The table lists the minimum direct gap, effective hole mass and formation energy of 10 crystals that contain lead, all calculated with PBE in SIESTA 5.4.2.

| crystal | structure | minimum direct gap (eV) | hole mass (mₑ) | formation energy (eV/atom) |
|---|---|---|---|---|
| Si3Pb2C5 | Cm | 1.1 | 0.52 | 0.595 |
| Zn5PbSe6 | P3m1 | 1.2 | 0.45 | −0.588 |
| PbSe2O5 | P2_1/c | 2.4 | 1.50 | −0.720 |
| Cs2SnPbCl6 | P4/mmm | 1.3 | 0.14 | −1.685 |
| NbAlPb2O6 | P4/mmm | 0.9 | 0.48 | −2.187 |
| NbAlPb2O6 | Pmm2 | 1.8 | 0.52 | −2.271 |
| LaTaPb2O6 | C2/m | 1.9 | 0.88 | −2.337 |
| ZrTi2Pb3O9 | Cmm2 | 2.9 | 0.58 | −2.444 |
| ZrAl2PbO6 | I-42m | 2.9 | 0.81 | −2.594 |
| Ca2Hf3PbO9 | P4/mmm | 2.9 | 1.66 | −3.072 |

The highest formation energy in the table belongs to Si3Pb2C5 (0.595 eV/atom), the lowest to Ca2Hf3PbO9 (−3.072 eV/atom). The minimum direct gap and the formation energy tend to move in opposite directions: crystals with a larger minimum direct gap mostly show a lower formation energy. The tendency does not hold for Zn5PbSe6 and NbAlPb2O6 (P4/mmm). Of the two, Zn5PbSe6 has the larger minimum direct gap (1.2 eV against 0.9 eV), while its formation energy is higher: −0.588 eV/atom against −2.187 eV/atom. On average, the formation energy is −2.232 eV/atom for the 7 crystals that contain oxygen and −0.559 eV/atom for the rest.